Results for crystals of three elements: formation energy, volume per atom and density of states near the Fermi level

Using PBEsol in VASP, we obtain the formation energy, volume per atom and density of states near the Fermi level of 14 crystals of three elements. The table below lists the results.

```
crystal,structure,formation energy (eV/atom),volume per atom (Å³),DOS within 0.2 eV of the Fermi level (states/eV per atom)
Cu3BiP,P-6m2,0.278,19.31,0.506
In2PN,R-3m,0.214,16.36,0.289
CoNi2Pt,Cmmm,-0.018,11.77,1.385
VMnNi6,Pmm2,-0.159,10.73,0.855
Al3Ni2Cu,Pm,-0.263,12.61,0.420
VAlFe2,Heusler,-0.479,11.21,0.105
Ti3MoGe4,R3,-0.483,15.58,0.770
YMoSi,P4/nmm,-0.583,18.86,0.764
LiFeP,P4/nmm,-0.714,12.93,0.504
Ti2RhRu,P4/mmm,-0.739,14.24,0.769
TaNbP2,P-3m1,-0.774,15.65,0.500
CuBiO2,P4mm,-0.776,13.98,0.182
BaNiSe3,P6_3/mmc,-0.895,22.92,0.770
MgVO3,cubic perovskite,-2.284,10.24,0.305
```

The table shows no clear relation between the formation energy and the density of states near the Fermi level. Although VAlFe2 and Ti3MoGe4 share almost the same formation energy (-0.479 eV/atom and -0.483 eV/atom), their density of states near the Fermi level is clearly different, 0.105 states/eV per atom and 0.770 states/eV per atom.